The table lists the formation energy, volume per atom, density of states near the Fermi level and lattice parameter c of 6 crystals of the NiAs type, calculated with AM05 in Quantum ESPRESSO.

<table>
<tr><th>crystal</th><th>formation energy (eV/atom)</th><th>volume per atom (Å³)</th><th>DOS within 0.2 eV of the Fermi level (states/eV per atom)</th><th>c (Å)</th></tr>
<tr><td>ZrN</td><td>-1.807</td><td>11.8</td><td>0.3</td><td>5.44</td></tr>
<tr><td>RuSi</td><td>-0.438</td><td>13.9</td><td>0.5</td><td>5.93</td></tr>
<tr><td>TiGe</td><td>-0.448</td><td>17.3</td><td>0.5</td><td>6.44</td></tr>
<tr><td>HfN</td><td>-1.810</td><td>11.4</td><td>0.3</td><td>5.38</td></tr>
<tr><td>NbN</td><td>-1.251</td><td>10.4</td><td>0.2</td><td>5.50</td></tr>
<tr><td>ZnAu</td><td>-0.098</td><td>18.0</td><td>0.3</td><td>5.39</td></tr>
</table>

The highest formation energy is found for ZnAu, the lowest formation energy for HfN. Crystals with a higher formation energy tend to have a larger volume per atom. For RuSi and TiGe the trend does not hold: RuSi has the higher formation energy (-0.438 eV/atom, -0.448 eV/atom for TiGe), and its volume per atom of 13.9 Å³ is smaller than the 17.3 Å³ of TiGe. For the subset of 3 crystals that contain nitrogen, the mean formation energy is -1.623 eV/atom. For the remaining crystals it is -0.328 eV/atom.